# Calculated ionisation energy, electron affinity and band gap for sheets that contain lead

I ran 13 sheets that contain lead through GPAW at the HSE06@PBE level. The table gives their ionisation energy, electron affinity and band gap. I didn't relax the structures with the method used here. They had been relaxed with r2SCAN beforehand.

```json
[
  {"crystal": "Cd2PbBr6", "ionisation energy (eV)": 7.53, "electron affinity (eV)": 3.303, "band gap (eV)": 4.2},
  {"crystal": "CdPb2Br6", "ionisation energy (eV)": 7.49, "electron affinity (eV)": 3.635, "band gap (eV)": 3.9},
  {"crystal": "PbBr2", "ionisation energy (eV)": 7.56, "electron affinity (eV)": 4.019, "band gap (eV)": 3.5},
  {"crystal": "ZnPbCl6", "ionisation energy (eV)": 9.02, "electron affinity (eV)": 6.000, "band gap (eV)": 3.0},
  {"crystal": "Mg3SiPb2Cl18", "ionisation energy (eV)": 8.93, "electron affinity (eV)": 6.025, "band gap (eV)": 2.9},
  {"crystal": "Zn3SiPb2Cl18", "ionisation energy (eV)": 8.75, "electron affinity (eV)": 5.982, "band gap (eV)": 2.8},
  {"crystal": "Cd3SiPb2Cl18", "ionisation energy (eV)": 8.68, "electron affinity (eV)": 5.970, "band gap (eV)": 2.7},
  {"crystal": "Zn3Si2PbCl18", "ionisation energy (eV)": 8.63, "electron affinity (eV)": 5.930, "band gap (eV)": 2.7},
  {"crystal": "Hg3SiPb2Cl18", "ionisation energy (eV)": 8.46, "electron affinity (eV)": 5.951, "band gap (eV)": 2.5},
  {"crystal": "PbS", "ionisation energy (eV)": 4.87, "electron affinity (eV)": 2.558, "band gap (eV)": 2.3},
  {"crystal": "Pb2SeS", "ionisation energy (eV)": 4.81, "electron affinity (eV)": 2.803, "band gap (eV)": 2.0},
  {"crystal": "Pb8Se5S3", "ionisation energy (eV)": 4.79, "electron affinity (eV)": 2.832, "band gap (eV)": 2.0},
  {"crystal": "PbSe", "ionisation energy (eV)": 4.79, "electron affinity (eV)": 2.971, "band gap (eV)": 1.8}
]
```

There is a rough trend. A larger electron affinity mostly comes with a higher ionisation energy. PbS and PbSe are a counterexample. With 2.971 eV against 2.558 eV, PbSe has the larger electron affinity. But its ionisation energy is lower: 4.79 eV, against 4.87 eV for PbS. The largest electron affinity in the table belongs to Mg3SiPb2Cl18 (6.025 eV). The smallest belongs to PbS (2.558 eV).